The lattice parameter a, density, bulk modulus and formation energy of crystals of space group R3

The lattice parameter a, density, bulk modulus and formation energy of 10 crystals of space group R3 are given in the table below. None of these values is measured: each was calculated with SevenNet-l3i5+D3(BJ) in SevenNet.

```
crystal,a (Å),density (g/cm³),bulk modulus (GPa),formation energy (eV/atom)
ScAl2InO6,5.1303,5.1,180,-2.8228
LaY2ScO6,5.8070,5.3,132,-3.5642
Al2GaInO6,5.0411,5.7,200,-2.3982
Na2TaNbO6,5.5187,5.7,120,-2.5759
LiNbAgSbO6,5.3768,6.1,152,-1.7364
ScIn3O6,5.4953,6.3,163,-2.1248
HfZn2SiO6,5.0902,7.1,218,-2.4061
HfZn2GeO6,5.1803,7.4,198,-2.1326
HfZn2SnO6,5.3158,7.5,172,-2.1481
HfZn2PbO6,5.3904,8.4,153,-1.8827
```

The lattice parameter a ranges from 5.0411 Å for Al2GaInO6 up to 5.8070 Å for LaY2ScO6. There is a general tendency for the lattice parameter a to be smaller where the bulk modulus is higher. ScIn3O6 goes against this. Its bulk modulus is higher than that of LiNbAgSbO6 (163 GPa against 152 GPa), yet its lattice parameter a is larger (5.4953 Å against 5.3768 Å). Taking the 3 crystals that contain scandium on their own gives a mean lattice parameter a of 5.4775 Å, while the rest of the table averages 5.2733 Å. The series HfZn2SiO6 5.0902 Å, HfZn2GeO6 5.1803 Å, HfZn2SnO6 5.3158 Å, HfZn2PbO6 5.3904 Å replaces one element by the next one down the same group, and the lattice parameter a increases every time.

Whether each of these crystals can be made is not something this type of calculation can show, and some of them exist only on paper.